**Density, volume per atom and formation energy across a set of crystals of two elements**

The values in this table were calculated, not taken from elsewhere: density, volume per atom and formation energy for 13 crystals of two elements, from PBEsol runs in VASP 6.6.1.

```
crystal  structure  density (g/cm³)  volume per atom (Å³)  formation energy (eV/atom)
CO2           Ima2             2.63                  9.25                     -0.9841
RhRu5         C2/m            12.57                 13.39                      0.0856
Ge3C2         Imm2             5.93                 13.55                      0.4750
Pd2Pt        P-3m1            15.40                 14.66                     -0.0236
Pb2O3       P2_1/c            10.00                 15.35                     -1.0970
RuW7         Im-3m            18.63                 15.46                      0.0867
AgW3          P2/m            17.21                 15.91                      0.4551
Al4Ag3        C2/m             6.32                 16.20                     -0.0754
Li5Hg        P-6m2             3.24                 20.08                     -0.0970
Si7Ge         P3m1             2.75                 20.33                      0.0148
GaIn2         Cmcm             7.19                 23.04                      0.0350
Ga3Sn5        R-3m             7.03                 23.72                      0.0433
Na3In        Fm-3m             2.66                 28.65                     -0.0385
```

- The smallest volume per atom belonged to CO2 (9.25 Å³) and the largest volume per atom to Na3In (28.65 Å³).
- I could not see any clear link between the volume per atom and the density in these results.
- The density in g/cm³ equals 1.6605 times the mean atomic mass (in u) divided by the volume per atom (in Å³).